Here we look at 12 crystals of space group P3m1. Their minimum optical phonon frequency and lattice parameter a were calculated in UPET 0.3.1 with PET-OMAD-S+D3(BJ), and the table below shows the results.

```
crystal      min. optical phonon at Γ (cm⁻¹)   a (Å)
InAlSb2                                   35  4.4033
Mg3Te2Se                                  18  4.3900
NaPTeSe                                  −75  4.3545
Bi2TeSe                                   24  4.2357
Mg2ZnCdSe4                                29  4.1179
Zn5CdTe3Se3                               22  4.1144
MgCdHgS3                                  25  4.0550
Zn2BrN                                    65  3.4435
Al2PN                                     83  3.4266
AlGaPN                                   110  3.4175
YAlO3                                    146  3.3091
Y2Al3GaN6                                 77  3.0777
```

As for the minimum optical phonon frequency, the two ends of the range are marked by YAlO3 with 146 cm⁻¹ and by NaPTeSe with −75 cm⁻¹. Crystals with a larger lattice parameter a tend to have a lower minimum optical phonon frequency.

Not every pair follows the trend. Compare InAlSb2 and Zn5CdTe3Se3: the lattice parameter a is 4.4033 Å for InAlSb2 and 4.1144 Å for Zn5CdTe3Se3, while the minimum optical phonon frequency is 35 cm⁻¹ and 22 cm⁻¹, so here the minimum optical phonon frequency is higher for the crystal whose lattice parameter a is larger. A mean minimum optical phonon frequency of 90 cm⁻¹ is found for the 5 crystals that contain aluminium, against 15 cm⁻¹ for all the others. When you look through the phonon frequencies in the table, keep in mind that a negative value stands for an imaginary frequency, so any such value shows that the structure is not stable in this form.